### Point defects in crystals that contain sulfur: distance to the site's neighbours and maximum gap near the Fermi level

This table gives calculated values of the distance to the site's neighbours and maximum gap near the Fermi level for 9 point defects in crystals that contain sulfur, with every calculation done in SIESTA at the PBEsol level.

```
crystal	crystal structure	defect	mean distance to neighbours (Å)	max. gap near the Fermi level (eV)
Pb2TeS	R-3m	14.3% As	3.02	0.45
ZnS	P6_3mc	Ti-doped, cell of 36 atoms	2.40	2.03
ScAl2InS6	R3	25% Hg	2.68	1.68
TiSn4S10	–	5% Cl, sheet	2.68	0.69
Mg3Zn4Se4S3	Imm2	25% P	2.38	1.59
Zn2SeS	P-4m2	12.5% Al, +0.5% biaxial strain in the (001) plane	2.42	1.51
CdPbS2	Pmn2_1	12.5% Bi	2.88	0.77
CdS	wurtzite	Hg-doped, cell of 36 atoms	2.53	1.19
MgPbSeS	Cm	11.1% Cl, −1.6% biaxial strain in the (11-20) plane	2.93	0.80
```

At 3.02 Å, the distance to the site's neighbours of Pb2TeS with 14.3% As is the largest in the table, whereas Mg3Zn4Se4S3 with 25% P has the smallest distance to the site's neighbours, with 2.38 Å. There is a tendency in the table for a larger distance to the site's neighbours to go together with a smaller maximum gap near the Fermi level, even if not every crystal fits it. An example that breaks the trend is ScAl2InS6 with 25% Hg, whose distance to the site's neighbours of 2.68 Å is larger than the 2.42 Å of Zn2SeS with 12.5% Al, but whose maximum gap near the Fermi level of 1.68 eV is larger than the 1.51 eV of Zn2SeS with 12.5% Al. Among the 3 crystals that contain lead, the distance to the site's neighbours averages 2.94 Å, whereas the other crystals average 2.52 Å.